**Values of mean nearest-neighbour distance and formation energy in a set of crystals of space group Cm that contain germanium**

All entries in the table come from PBEsol calculations in Quantum ESPRESSO 7.5 and give the mean nearest-neighbour distance and formation energy of 8 crystals of space group Cm that contain germanium.

```
crystal     mean nearest-neighbour distance (Å)  formation energy (eV/atom)
HfIn2GeO7                                1.8883                     −2.1520
In2SiGeO7                                1.7615                     −2.0239
GeSnSe2                                  2.7584                     −0.3359
Ga2SiGeO7                                1.7221                     −2.0865
SiGe                                     2.3792                      0.0115
Ge6Te2Se3S                               2.6546                     −0.1924
Al2SiGeO7                                1.7057                     −2.6147
Si5GeC4                                  1.9374                      0.0029
```

Of all entries, SiGe has the highest formation energy, at 0.0115 eV/atom, and Al2SiGeO7 the lowest formation energy, at −2.6147 eV/atom. The formation energy is usually higher where the mean nearest-neighbour distance is larger.

Compared with SiGe, GeSnSe2 has a larger mean nearest-neighbour distance (2.7584 Å versus 2.3792 Å) and yet a lower formation energy (−0.3359 eV/atom versus 0.0115 eV/atom). The formation energy increases steadily down the group: Al2SiGeO7 −2.6147 eV/atom, Ga2SiGeO7 −2.0865 eV/atom, In2SiGeO7 −2.0239 eV/atom.